### Survey of mean nearest-neighbour distance, formation energy, elastic constant C44 and bulk modulus in crystals that contain rubidium

Using the unnamed code with LDA, we computed the mean nearest-neighbour distance, formation energy, elastic constant C44 and bulk modulus for a set of 6 crystals that contain rubidium, listed in the table that follows.

| crystal | mean nearest-neighbour distance (Å) | formation energy (eV/atom) | C44 (GPa) | bulk modulus (GPa) |
|---|---|---|---|---|
| Cs2RbTaS8 (I-42m) | 2.40 | −0.975 | 7.05 | 24.27 |
| CsRb2TaO8 (I-42m) | 1.84 | −1.717 | 7.91 | 42.16 |
| Cs2RbTaO8 (I-42m) | 1.85 | −1.719 | 10.02 | 39.94 |
| Rb3TaO8 (I-42m) | 1.83 | −1.713 | 11.68 | 43.45 |
| RbAgF3 (cubic perovskite) | 2.30 | −2.034 | 15.20 | 81.91 |
| Rb2TaNbO6 (P4/mmm) | 2.16 | −2.880 | 110.13 | 209.21 |

Cs2RbTaS8 stands out with the highest formation energy in the table (−0.975 eV/atom), and Rb2TaNbO6 has the lowest formation energy (−2.880 eV/atom). Sorting the table by elastic constant C44 shows that the formation energy mostly goes the other way, so a higher elastic constant C44 tends to go with a lower formation energy.

An exception to this trend shows up with Rb3TaO8 and CsRb2TaO8. Although Rb3TaO8 has the higher elastic constant C44 of the two (11.68 GPa against 7.91 GPa), its formation energy is higher, at −1.713 eV/atom against −1.717 eV/atom. For the 3 entries that contain caesium, the mean formation energy comes to −1.470 eV/atom, while the remaining crystals average −2.209 eV/atom.

These results don't show which of the crystals can be made in practice, and a few of them exist only on paper.